## A table of calculated volume per atom and maximum zone-centre phonon frequency without LO shift for elemental crystals

For 11 elemental crystals, the volume per atom and maximum zone-centre phonon frequency without LO shift were computed at the MACE-MPA-0 level with MACE. The values are given in the table.

```
crystal,volume per atom (Å³),"max. phonon at Γ, no LO shift (cm⁻¹)"
Pb (diamond),42.5,96
La (P6_3/mmc),37.0,75
Sn (I4_1/amd),28.4,109
Zr (hcp),23.5,108
Ge (diamond),23.4,274
Ga (Cmce),20.2,197
Au (R-3m),18.1,114
Al (P6_3/mmc),16.5,245
Os (hcp),14.2,171
Ru (P6_3/mmc),14.0,207
Co (P6_3/mmc),10.9,240
```

Crystals with a larger volume per atom mostly showed a lower maximum zone-centre phonon frequency without LO shift. The tendency did not hold for Ge compared with Os: with a larger volume per atom (23.4 Å³ against 14.2 Å³), Ge had a higher maximum zone-centre phonon frequency without LO shift, 274 cm⁻¹ against 171 cm⁻¹. Among these crystals, the maximum zone-centre phonon frequency without LO shift was highest for Ge, with 274 cm⁻¹, and lowest for La, with 75 cm⁻¹.